**Calculated maximum atomic spin moment and band gap on the k-point mesh of crystals that contain germanium**

Calculations with PBE+U in VASP 6.6.1 provided the maximum atomic spin moment and band gap on the k-point mesh of the 12 crystals that contain germanium in the table. Gaps under 0.1 eV are given as zero. Unlike the other columns, the mean atomic mass was derived from the formula.

| crystal | structure | max. spin moment of an atom (μB) | gap on the k-point mesh (eV) | mean atomic mass (u) |
|---|---|---|---|---|
| GdIr4Ge12 | Im-3 | 6.9 | 0.00 | 106 |
| Eu5Ge5Pb | P-6m2 | 6.8 | 0.00 | 121 |
| Ca2EuGe3O9 | P-1 | 6.7 | 0.66 | 40 |
| Eu2Al2GeS7 | P-42_1m | 6.7 | 1.19 | 55 |
| Eu2Ag2Ge3 | Cmcm | 6.7 | 0.00 | 105 |
| Eu2Ru3Si3Ge2 | Ibam | 6.7 | 0.00 | 84 |
| CaMnGeO5 | C2/c | 3.1 | 0.63 | 31 |
| CaMnGe2O7 | Ama2 | 2.8 | 0.94 | 32 |
| Rb2Co2Ge2O7 | P-31m | 2.7 | 2.07 | 42 |
| SrCo2Ge2O7 | Pmn2_1 | 2.7 | 2.09 | 39 |
| Li2CrGeO5 | Pmn2_1 | 2.1 | 1.08 | 24 |
| VCuGe2O6 | C2/c | 2.0 | 0.41 | 36 |

With 6.9 μB, the maximum atomic spin moment of GdIr4Ge12 is the largest in the set. With 2.0 μB, that of VCuGe2O6 is the smallest. Crystals with a higher mean atomic mass tend to have a larger maximum atomic spin moment, although not without exception. Rb2Co2Ge2O7 and CaMnGeO5 do not follow this trend. Rb2Co2Ge2O7 has the higher mean atomic mass (42 u against 31 u), but its maximum atomic spin moment is smaller (2.7 μB against 3.1 μB). A mean maximum atomic spin moment of 3.2 μB is found for the 7 crystals that contain oxygen, and one of 6.8 μB for the rest.